**Table of lattice parameter c and mean nearest-neighbour distance for a set of crystals of space group R3m that contain cobalt**

The following table gives calculated values for 8 crystals of space group R3m that contain cobalt. The lattice parameter c and mean nearest-neighbour distance were computed with r2SCAN, and all runs were performed with GPAW 26.7.0.

```
crystal     c (Å)  mean nearest-neighbour distance (Å)
CoNiPt2Si2  19.66                                2.291
Ti2FeCoSb2  20.60                                2.547
Ti2CoRuSb2  21.11                                2.552
Ti2TaNbCo8  23.00                                2.445
TiCoSi2Ge2  23.40                                2.380
TaCoSi2Ge2  23.41                                2.369
HfCoSi2Ge2  24.06                                2.389
ZrCoSi2Ge2  24.30                                2.394
```

The lattice parameter c ranges from 19.66 Å for CoNiPt2Si2 to 24.30 Å for ZrCoSi2Ge2. A comparison of lattice parameter c and mean nearest-neighbour distance across the table reveals no clear trend. For the series TiCoSi2Ge2 23.40 Å, ZrCoSi2Ge2 24.30 Å, HfCoSi2Ge2 24.06 Å, which changes one element down a group, the lattice parameter c shows no steady trend.